Here you find 10 crystals that contain magnesium, each with its Poisson's ratio, transverse speed of sound, longitudinal speed of sound and Young's modulus. These numbers come from MACE-MPA-0 calculations run in MACE.

| crystal | Poisson's ratio | transverse speed of sound (km/s) | longitudinal speed of sound (km/s) | Young's modulus (GPa) |
|---|---|---|---|---|
| Mg2ZnCdAgAu (P3m1) | 0.392 | 1.3 | 3.150 | 38.5 |
| LiMg3Au2 (P-3m1) | 0.295 | 1.9 | 3.565 | 69.8 |
| MgCd3Cu8 (P-4m2) | 0.323 | 2.1 | 4.093 | 94.1 |
| CaMgSe2 (C2/m) | 0.343 | 2.1 | 4.322 | 38.9 |
| Mg2ZnHgO4 (Amm2) | 0.368 | 2.2 | 4.824 | 73.2 |
| MgGeS3 (R-3) | 0.345 | 2.7 | 5.542 | 64.8 |
| Mg5Al3 (Amm2) | 0.343 | 2.9 | 5.920 | 46.9 |
| CaMgSiCO6 (R3) | 0.322 | 3.4 | 6.556 | 82.7 |
| Mg3Si2GeP3N3 (P31m) | 0.315 | 3.8 | 7.222 | 109.1 |
| Mg2NiO3 (Immm) | 0.234 | 4.8 | 8.088 | 250.9 |

Of all crystals here, Mg2ZnCdAgAu comes out with the lowest Young's modulus, 38.5 GPa. At the other end is Mg2NiO3, with 250.9 GPa. In most cases, the crystal with the higher Poisson's ratio has the lower Young's modulus. This does not hold for MgCd3Cu8 and LiMg3Au2. The Poisson's ratio of MgCd3Cu8 is higher (0.323 against 0.295), but its Young's modulus of 94.1 GPa is higher than the 69.8 GPa of LiMg3Au2. The 3 crystals that contain oxygen have a mean Young's modulus of 135.6 GPa, while the others average 66.0 GPa.